### Table of distance to the site's neighbours and change in volume per atom for arsenic-doped crystals

Ran 14 arsenic-doped crystals in VASP with PBE+D3(BJ). The table lists the resulting distance to the site's neighbours and change in volume per atom.

<table>
<tr><th>crystal</th><th>crystal structure</th><th>defect</th><th>mean distance to neighbours (Å)</th><th>change in volume (%)</th></tr>
<tr><td>Mo2TeS3</td><td>P-6m2</td><td>As-doped, cell of 36 atoms</td><td>2.5560</td><td>-1.3</td></tr>
<tr><td>NbWTeSe3</td><td>Pm</td><td>As-doped, cell of 24 atoms</td><td>2.5653</td><td>-1.9</td></tr>
<tr><td>CrWSe2S2</td><td>P3m1</td><td>As-doped, −2% biaxial strain in the (0001) plane, cell of 24 atoms</td><td>2.4191</td><td>-1.0</td></tr>
<tr><td>HfSe2</td><td>CdI2 type</td><td>As-doped, cell of 27 atoms</td><td>2.6419</td><td>-1.7</td></tr>
<tr><td>W3MoSe4S4</td><td>Cm</td><td>As-doped, cell of 24 atoms</td><td>2.5393</td><td>-1.0</td></tr>
<tr><td>WMo3S8</td><td>Pmm2</td><td>As-doped, cell of 24 atoms</td><td>2.5257</td><td>-0.3</td></tr>
<tr><td>TaMoS4</td><td>Pmmn</td><td>As-doped, cell of 24 atoms</td><td>2.6141</td><td>-0.1</td></tr>
<tr><td>WS2</td><td>P6_3/mmc</td><td>As-doped, cell of 24 atoms</td><td>2.5333</td><td>-0.1</td></tr>
<tr><td>MoSnS4</td><td>Pmmn</td><td>As-doped, cell of 24 atoms</td><td>2.5736</td><td>2.0</td></tr>
<tr><td>NbMo3Se4S4</td><td>P3m1</td><td>As-doped, cell of 36 atoms</td><td>2.5535</td><td>-0.5</td></tr>
<tr><td>WMoSe3S</td><td>P3m1</td><td>As-doped, cell of 24 atoms</td><td>2.5511</td><td>-0.8</td></tr>
<tr><td>PtSnSe2S2</td><td>P3m1</td><td>As-doped, cell of 36 atoms</td><td>2.4629</td><td>-1.3</td></tr>
<tr><td>WMoSe2S2</td><td>Pm</td><td>As-doped, cell of 24 atoms</td><td>2.5207</td><td>-1.3</td></tr>
<tr><td>InSbTe2Se</td><td>R3m</td><td>As-doped, cell of 35 atoms</td><td>2.9301</td><td>-2.2</td></tr>
</table>

Largest value of change in volume per atom is for As-doped MoSnS4 (2.0 %). Smallest is for As-doped InSbTe2Se (-2.2 %). Distance to the site's neighbours shows no clear dependence on change in volume per atom in these rows.